# Crystals that contain bismuth and their formation energy and net spin moment per atom

Below are 7 crystals that contain bismuth. Their formation energy and net spin moment per atom were calculated with PBEsol. The program was GPAW 26.7.0. Note the difference between the columns. The mean atomic mass follows from the formula, not from the calculations.

```
crystal      structure  mean atomic mass (u)  formation energy (eV/atom)  net moment per atom (μB)
Sr2Mn2ZnBi3       I4mm                   122                       -0.10                       0.9
LaFe2BiO6       P4/mmm                    56                       -1.78                       0.6
MnNiBi2O6           R3                    63                       -1.28                       0.5
AlFeBi2S6           R3                    69                       -0.45                       0.5
Ta2FeBiO8           Cm                    63                       -2.17                       0.4
SrCaFeBiO6       F-43m                    49                       -1.83                       0.3
BaFe2BiP          I4mm                    98                       -0.42                       0.1
```

Sr2Mn2ZnBi3 has the highest formation energy, with -0.10 eV/atom. Ta2FeBiO8 has the lowest, with -2.17 eV/atom. As a rule, a higher formation energy goes with a higher mean atomic mass in this table.

Not every pair follows the trend. For LaFe2BiO6, the formation energy is -1.78 eV/atom and the mean atomic mass is 56 u. For Ta2FeBiO8, they are -2.17 eV/atom and 63 u. So LaFe2BiO6 has the higher formation energy but the lower mean atomic mass. Split the table into two groups. The 4 crystals that contain oxygen have a mean formation energy of -1.77 eV/atom. The rest have a mean of -0.32 eV/atom.